### Single layers that contain sulfur: calculated energy above the bulk, ionisation energy, electron affinity and band gap

The table below lists the energy above the bulk, ionisation energy, electron affinity and band gap of 12 single layers that contain sulfur, which I calculated with rVV10 in the unnamed code.

| crystal | energy above the bulk (J/m²) | ionisation energy (eV) | electron affinity (eV) | band gap (eV) |
|---|---|---|---|---|
| ZrSnS4 | 0.352 | 6.72 | 6.472 | 0.25 |
| Nb2S5 | 0.277 | 6.66 | 5.801 | 0.86 |
| Nb2Sn3S10 | 0.375 | 6.09 | 5.729 | 0.36 |
| SnS2 | 0.344 | 6.93 | 5.494 | 1.43 |
| GeSnBi4S8 | 0.356 | 6.13 | 5.415 | 0.71 |
| SiS2 | 0.361 | 6.62 | 5.255 | 1.37 |
| V2Pd3S8 | 0.448 | 6.95 | 5.233 | 1.71 |
| Pt2Sn3S10 | 0.358 | 6.53 | 5.004 | 1.52 |
| ZrS3 | 0.384 | 6.17 | 4.966 | 1.20 |
| MoS2 | 0.454 | 6.07 | 4.474 | 1.60 |
| SnS | 0.552 | 4.78 | 3.238 | 1.54 |
| In2SiS3 | 0.420 | 5.23 | 2.982 | 2.25 |

No crystal in the table exceeds In2SiS3 in band gap (2.25 eV), and none falls below ZrSnS4 (0.25 eV). The data show an inverse link between band gap and electron affinity, although some crystals may not follow it. One exception is SnS2: its band gap is larger than that of ZrS3 (1.43 eV against 1.20 eV), yet its electron affinity is larger (5.494 eV against 4.966 eV).